## Minimum direct gap and electron affinity of films that contain gallium

The table that follows gathers 14 films that contain gallium together with their minimum direct gap and electron affinity. The values are not measured but calculated, with PBE as implemented in the unnamed code.

```
crystal,crystal structure,film,minimum direct gap (eV),electron affinity (eV)
Al2Ga2Sb3As(11-20),R3m,6.5 Å,0.35,4.698
GaInSe3(11-20),R3c,13.6 Å,0.59,5.247
AlGaIn2N4(11-20),P3m1,5.1 Å,0.59,4.573
Ga5In10Sb4As11(11-20),–,"11 Å, Sb at the surface",0.60,4.082
GaIn4Sb5(11-20),R3m,7.0 Å,0.63,4.300
GaInAs2(11-20),P3m1,10.5 Å,0.82,4.171
GaAs(10-10),wurtzite,10.5 Å,0.88,4.020
AlGaInAs3(010),–,"10 Å, As at the surface",0.94,4.146
GaInSb2(11-20),P3m1,9.1 Å,0.98,3.820
AlGa2In2Sb5(11-20),R3m,4.5 Å,1.33,3.794
Ga5InAs3P3(10-10),P31m,6.0 Å,1.39,4.483
GaAlP2(11-20),P3m1,11.7 Å,1.81,4.057
Al2Ga2AsP3(010),Cm,3.9 Å,2.09,3.721
AlGaAsN(11-20),P3m1,3.6 Å,2.17,3.294
```

No crystal in the table exceeds GaInSe3(11-20) in electron affinity (5.247 eV), and none falls below AlGaAsN(11-20) (3.294 eV). There is a tendency, though not a strict one, for the electron affinity to decrease as the minimum direct gap increases. A counterexample: Ga5InAs3P3(10-10) (minimum direct gap 1.39 eV, electron affinity 4.483 eV) and Ga5In10Sb4As11(11-20) (minimum direct gap 0.60 eV, electron affinity 4.082 eV). The minimum direct gap of Ga5InAs3P3(10-10) is larger, yet its electron affinity is larger. I find another exception in GaAlP2(11-20) and GaInSb2(11-20). With a minimum direct gap of 1.81 eV, GaAlP2(11-20) exceeds GaInSb2(11-20) (0.98 eV), but the electron affinity of GaAlP2(11-20), 4.057 eV, is larger than the 3.820 eV found for GaInSb2(11-20). With a minimum direct gap of 0.59 eV, GaInSe3(11-20) is very close to Ga5In10Sb4As11(11-20) at 0.60 eV. The electron affinity, on the other hand, is 5.247 eV for GaInSe3(11-20) and 4.082 eV for Ga5In10Sb4As11(11-20).